# Formation energy, transverse speed of sound and Poisson's ratio of crystals that contain zirconium

This table collects formation energy, transverse speed of sound and Poisson's ratio for 15 crystals that contain zirconium, each calculated with SevenNet-0 in SevenNet 0.13.0.

| crystal | formation energy (eV/atom) | transverse speed of sound (km/s) | Poisson's ratio |
|---|---|---|---|
| Zr3Hf2NbZn6 (Cmm2) | -0.15 | 1.2 | 0.417 |
| ZrHfW2Mo2 (Imm2) | -0.27 | 1.8 | 0.405 |
| Zr3HfS8 (I-42m) | -1.39 | 2.0 | 0.424 |
| Zr3Ge3N8 (R3) | -0.62 | 2.5 | 0.394 |
| ZrNbPb2O6 (P4/mmm) | -2.18 | 2.7 | 0.338 |
| ZrHfW2N4 (P-3m1) | -0.85 | 2.7 | 0.382 |
| ZrVSi4 (P2/c) | -0.48 | 3.0 | 0.371 |
| Zr2SN (R-3m) | -1.58 | 3.0 | 0.339 |
| ZrHf3O8 (P1) | -3.54 | 3.1 | 0.278 |
| Zr2SeC (P6_3/mmc) | -1.21 | 3.2 | 0.280 |
| ZrHfGe2O8 (I-4) | -2.59 | 3.4 | 0.331 |
| ZrSiC2 (Cm) | -0.13 | 3.4 | 0.363 |
| MgZrCdGeO6 (R3) | -2.24 | 3.6 | 0.302 |
| ZrNbCrN3 (I4mm) | -0.99 | 3.7 | 0.341 |
| Mg3Zr2O7 (Cmc2_1) | -2.95 | 4.0 | 0.281 |

On the whole, transverse speed of sound runs against Poisson's ratio: where the Poisson's ratio is higher, the transverse speed of sound tends to be lower. ZrNbCrN3 and ZrHf3O8 go against this: ZrNbCrN3 has the higher Poisson's ratio of the two (0.341 against 0.278), yet its transverse speed of sound is higher, 3.7 km/s against 3.1 km/s. The mean Poisson's ratio is 0.306 among the 5 crystals that contain oxygen and 0.372 among the others.